**Point defects in crystals that contain cobalt: calculated defect formation energy and maximum atomic spin moment**

Listed below are 11 point defects in crystals that contain cobalt, each with its defect formation energy and maximum atomic spin moment as calculated with PBEsol in the unnamed code.

```
crystal     crystal structure                                                                       defect  defect formation energy (eV)  max. spin moment of an atom (μB)
CoRh                  WC type  Rh-on-Co antisite, +2% biaxial strain in the (0001) plane, cell of 36 atoms                          -0.3                               1.9
Co3Ir                   P-6m2                                          Co-on-Ir antisite, cell of 36 atoms                          -0.2                               1.7
CoSn2                  I4/mcm                                                 Co vacancy, cell of 23 atoms                           0.2                               0.1
Fe4Co3Pd                Im-3m                                                 Fe vacancy, cell of 31 atoms                           0.9                               2.8
Co5Ni4                 I4/mmm                         Co vacancy (next to 8 Co and 4 Ni), cell of 26 atoms                           1.9                               1.7
Al4CoCu2Ir               Cmm2                            Co-on-Al antisite (site 2 of 3), cell of 32 atoms                           2.1                               1.8
MnCoSb6                  C2/m                                   Sb vacancy (site 1 of 4), cell of 31 atoms                           2.6                               3.2
Fe2CoNiB2                Fmm2                                             C interstitial, cell of 37 atoms                           3.2                               1.7
Li4Co3OF8                  Cm                                    F vacancy (site 6 of 8), cell of 47 atoms                           4.2                               2.5
Nb2Co9W                   R3m                                   Nb vacancy (site 2 of 2), cell of 35 atoms                           4.9                               1.1
Al2CoO4                spinel                                                  O vacancy, cell of 55 atoms                           5.9                               2.3
```

At the top of the range in defect formation energy stands the O vacancy in Al2CoO4 with 5.9 eV, while the Rh-on-Co antisite in CoRh, with -0.3 eV, sits at the bottom. Judging from this table, the defect formation energy says little about the maximum atomic spin moment. Defect energies refer to neutral defects, with atoms exchanged with the pure elements.